Calculated elastic constant C33, elastic constant C11 and shear modulus are given here for 11 crystals that contain gallium. The method is PET-OMat-S, and the program is UPET 0.3.1.

```
crystal             C33 (GPa)  C11 (GPa)  shear modulus (GPa)
Sc2GaN3 (I4/mmm)       322.72        375                  130
GaAuRe2 (P4/mmm)       270.73        273                   84
Al5Ga2InN8 (P-42m)     256.98        269                  109
Al2GaInN4 (P-42m)      237.23        250                   97
Al2GaP3 (P3m1)         161.60        153                   48
GaCd4Ni5 (P4/m)        152.41        168                   25
Ga5BAs6 (P3m1)         145.36        121                   41
CaGaCuP2 (I-4m2)       108.88        151                   17
GaIn2SbP2 (P3m1)       106.93         78                   24
Al2Ga2InSb5 (R3m)       88.59         79                   25
LuMgGa3In3 (P-4m2)      75.13         79                   13
```

In most pairs of crystals, the one with the higher shear modulus also has the higher elastic constant C33. Compare Al2Ga2InSb5 with CaGaCuP2. The shear modulus of Al2Ga2InSb5 is higher: 25 GPa against 17 GPa. The elastic constant C33 of Al2Ga2InSb5 is lower: 88.59 GPa against 108.88 GPa.

The shear modulus ranges from 13 GPa for LuMgGa3In3 to 130 GPa for Sc2GaN3. The mean shear modulus is 112 GPa for crystals that contain nitrogen. There are 3 of them. The remaining crystals average 35 GPa.